**Summary of gap between filled and empty levels and change in volume per atom in point defects in crystals that contain niobium**

For 7 point defects in crystals that contain niobium, gap between filled and empty levels and change in volume per atom were calculated with HSE06 in the unnamed code and are tabulated below.

| crystal | crystal structure | defect | gap between filled and empty levels (eV) | change in volume (%) |
|---|---|---|---|---|
| LiNbO2 | P6_3/mmc | 6.25% Se | 2.101 | 8.4 |
| NbAlO4 | C2/m | 16.7% Ga | 5.214 | 1.0 |
| Ca2Nb2O7 | Fd-3m | Na-doped, cell of 44 atoms | 1.042 | 0.1 |
| Nb2O5 | C2/c | Au-doped, cell of 42 atoms | 2.909 | −0.8 |
| La3NbO7 | Pnma | Y-doped, cell of 44 atoms | 4.562 | −0.9 |
| NbTl3S4 | I-43m | 8.33% Hg | 0.776 | −1.4 |
| ScNbO4 | P2/c | 25% V | 4.078 | −2.2 |

The gap between filled and empty levels spans from 0.776 eV for NbTl3S4 with 8.33% Hg to 5.214 eV for NbAlO4 with 16.7% Ga. Across these crystals, the gap between filled and empty levels says little about the change in volume per atom.